For 11 crystals that contain aluminium, the table gives densities of states near the Fermi level as calculated with WC in GPAW. The structures were relaxed beforehand with r2SCAN. The mean atomic mass is not a calculated result but follows from the formula.

```
crystal              DOS within 0.2 eV of the Fermi level (states/eV per atom)  mean atomic mass (u)
V2AlC (P6_3/mmc)                                                         0.565                    35
HfTaAlC (P-6m2)                                                          0.329                   100
ScAl2GaP4 (P4/mmm)                                                       0.286                    37
Al3Cu2Ag (Fmm2)                                                          0.304                    53
Al4CoNi2Pt (P4/mmm)                                                      0.475                    60
Al2PN (P-3m1)                                                            0.290                    25
Al3Cu2Ir (Fmm2)                                                          0.331                    67
TiAl6W (C2/m)                                                            0.241                    49
TiAl2CoNi2 (Amm2)                                                        0.628                    46
TiAl6Mo (C2/m)                                                           0.256                    38
Al4CoCu (P4/mmm)                                                         0.507                    38
```

TiAl2CoNi2 has the highest density of states near the Fermi level, 0.628 states/eV per atom, and TiAl6W the lowest, 0.241 states/eV per atom. No clear link between density of states near the Fermi level and mean atomic mass appears in these data.